# The density of states near the Fermi level, basal-plane phonon-limited resistivity at 300 K and electron–phonon coupling constant of crystals of space group P6_3/mmc that contain carbon

Using the unnamed code with r2SCAN, the density of states near the Fermi level, basal-plane phonon-limited resistivity at 300 K and electron–phonon coupling constant were calculated for each of 7 crystals of space group P6_3/mmc that contain carbon, and the table records the results.

| crystal | DOS within 0.2 eV of the Fermi level (states/eV per atom) | basal-plane phonon-limited resistivity at 300 K (μΩ cm) | electron–phonon coupling λ |
|---|---|---|---|
| Ti2AlC | 0.321 | 8.40 | 0.16 |
| Ti2InC | 0.292 | 8.77 | 0.14 |
| Ti2GaC | 0.319 | 10.57 | 0.18 |
| Ti2SnC | 0.435 | 11.29 | 0.27 |
| Nb2AlC | 0.370 | 11.81 | 0.34 |
| V2GeC | 0.605 | 28.52 | 0.49 |
| Hf2RuC | 0.599 | 46.16 | 0.67 |

At one end of the range stood V2GeC, with a density of states near the Fermi level of 0.605 states/eV per atom, the highest density of states near the Fermi level in the table. At the other end stood Ti2InC, with 0.292 states/eV per atom. When the crystals were compared by density of states near the Fermi level and by electron–phonon coupling constant, a higher density of states near the Fermi level was mostly matched by a larger electron–phonon coupling constant. One exception was Ti2AlC. Its density of states near the Fermi level of 0.321 states/eV per atom was higher than the 0.319 states/eV per atom of Ti2GaC, but its electron–phonon coupling constant of 0.16 was smaller than the 0.18 of Ti2GaC. The values Ti2AlC 0.321 states/eV per atom, Ti2GaC 0.319 states/eV per atom, Ti2InC 0.292 states/eV per atom showed the density of states near the Fermi level falling at each step as one element was taken further down its group. For the 4 entries that contain titanium, the mean density of states near the Fermi level came to 0.342 states/eV per atom, whereas the other entries gave 0.525 states/eV per atom.